## Calculated band gap and effective electron mass for crystals that contain yttrium

Calculations with AM05 in Quantum ESPRESSO 7.5 supplied the band gap and effective electron mass shown for the 7 crystals that contain yttrium in this table. All structures were first relaxed with PBE, and the properties were then calculated on those geometries.

| crystal | structure | band gap (eV) | electron mass (mₑ) |
|---|---|---|---|
| LuYO3 | P3m1 | 4.21 | 0.5 |
| YTaO4 | P2_1 | 3.14 | 1.6 |
| La2YAlO6 | P4/mmm | 1.79 | 0.6 |
| KYTaBiO6 | P4mm | 1.73 | 0.5 |
| Y2AlInN4 | I-4m2 | 1.53 | 0.4 |
| Y2GaInN4 | I-4m2 | 1.34 | 0.2 |
| Y2ScInN4 | I-4m2 | 0.77 | 0.3 |

There is a broad tendency for the band gap to follow the effective electron mass, so that a larger effective electron mass mostly comes with a larger band gap. Not every pair follows it, however. For La2YAlO6 the effective electron mass is 0.6 mₑ and for LuYO3 it is 0.5 mₑ, so La2YAlO6 has the larger effective electron mass, but its band gap of 1.79 eV is smaller than the 4.21 eV found for LuYO3.